The table lists minimum optical phonon frequency, formation energy and density of states near the Fermi level for 14 crystals that contain ruthenium, calculated with PBEsol in Quantum ESPRESSO 7.5.

| crystal | structure | min. optical phonon at Γ (cm⁻¹) | formation energy (eV/atom) | DOS within 0.2 eV of the Fermi level (states/eV per atom) |
|---|---|---|---|---|
| Al2CoRu | Heusler | 218 | -0.6180 | 0.596 |
| RuSi | NiAs type | 159 | -0.4270 | 0.530 |
| TiTaAlRu | P4mm | 128 | -0.3213 | 1.086 |
| RuSi2 | fluorite | 265 | -0.2980 | 0.738 |
| RuMoSi | half-Heusler | 230 | -0.2443 | 0.176 |
| TaRuCN | P3m1 | 120 | -0.2132 | 0.613 |
| PdRuGe | half-Heusler | 201 | -0.1346 | 0.776 |
| NbRu3 | Cu3Au type | 144 | -0.1257 | 1.089 |
| Li2AlRu | F-43m | 255 | -0.1117 | 0.381 |
| TaPtRu2 | Heusler | 113 | -0.0470 | 1.297 |
| RuGe2 | I4/mmm | 123 | -0.0218 | 0.924 |
| In2Ru | Fddd | 43 | 0.0274 | 0.128 |
| CuRu3 | P-6m2 | 106 | 0.1207 | 0.723 |
| RuWMo2 | Heusler | -56 | 0.1972 | 1.222 |

Minimum optical phonon frequency is highest for RuSi2, at 265 cm⁻¹, and lowest for RuWMo2, at -56 cm⁻¹. As a rule, the minimum optical phonon frequency is lower in crystals whose formation energy is higher.

An exception: Li2AlRu has a higher formation energy than TiTaAlRu (-0.1117 eV/atom, -0.3213 eV/atom), while its minimum optical phonon frequency of 255 cm⁻¹ is higher than the 128 cm⁻¹ of TiTaAlRu. For the 3 crystals that contain silicon, the mean minimum optical phonon frequency comes to 218 cm⁻¹. The other crystals give 127 cm⁻¹.

Negative entries in the phonon table stand for imaginary frequencies. Where one appears, the structure is not stable in this form.